Computed change in volume per atom and distance to the site's neighbours across point defects in crystals that contain rhenium

We report the change in volume per atom and distance to the site's neighbours of 8 point defects in crystals that contain rhenium. The values were obtained from SevenNet-l3i5 calculations in SevenNet 0.13.0.

```
crystal	crystal structure	defect	change in volume (%)	mean distance to neighbours (Å)
Re3MoO12	P4/mmm	N-doped, cell of 32 atoms	0.8	1.9052
ReWO6	P4/mmm	F-doped, cell of 32 atoms	0.6	2.0811
ReO3	ReO3 type	Cl-doped, cell of 32 atoms	0.0	2.3028
Re2N	P6_3/mmc	O-doped, cell of 24 atoms	1.5	2.3625
ReMoTe2S2	Imm2	25% As	-1.8	2.7065
ReMo3	P4/mmm	16.7% Ta	0.9	2.7454
ReTe2	Pa-3	12.5% Bi	2.2	2.8059
AlRe2	I4/mmm	Mn-doped, cell of 27 atoms	-0.5	2.8117
```

- The largest distance to the site's neighbours in the table belongs to Mn-doped AlRe2, at 2.8117 Å, and the smallest distance to the site's neighbours to N-doped Re3MoO12, at 1.9052 Å.
- In this table, the distance to the site's neighbours and the change in volume per atom show no clear relation.
- Averaged over the 3 crystals that contain oxygen, the distance to the site's neighbours is 2.0964 Å, against 2.6864 Å for the rest.